# Computed density and lattice parameter a of selected crystals of space group I2_12_12_1 that contain tin

We calculated the density and lattice parameter a of 8 crystals of space group I2_12_12_1 that contain tin with PBEsol in the unnamed code, and the table summarizes the results.

| crystal | density (g/cm³) | a (Å) |
|---|---|---|
| ZnSnBiP | 6.390 | 5.8741 |
| SiGe2SnC4 | 5.710 | 4.6281 |
| ZnSnSbP | 5.303 | 5.9070 |
| CdSnAsP | 5.291 | 5.9539 |
| ZnSnAsP | 5.103 | 5.7093 |
| SiGe2Sn | 4.905 | 5.8349 |
| Si3Ge4Sn | 4.486 | 5.6731 |
| MgSnAsP | 3.958 | 5.9306 |

CdSnAsP has the largest lattice parameter a in the table (5.9539 Å), and SiGe2SnC4 the smallest (4.6281 Å). We see no clear trend connecting the density to the lattice parameter a here. If we separate out the 3 crystals that contain germanium, their mean lattice parameter a comes to 5.3787 Å, against 5.8750 Å for the rest. Compare ZnSnSbP and MgSnAsP. Their lattice parameters a are almost equal, 5.9070 Å and 5.9306 Å, while the density is 5.303 g/cm³ for ZnSnSbP and 3.958 g/cm³ for MgSnAsP.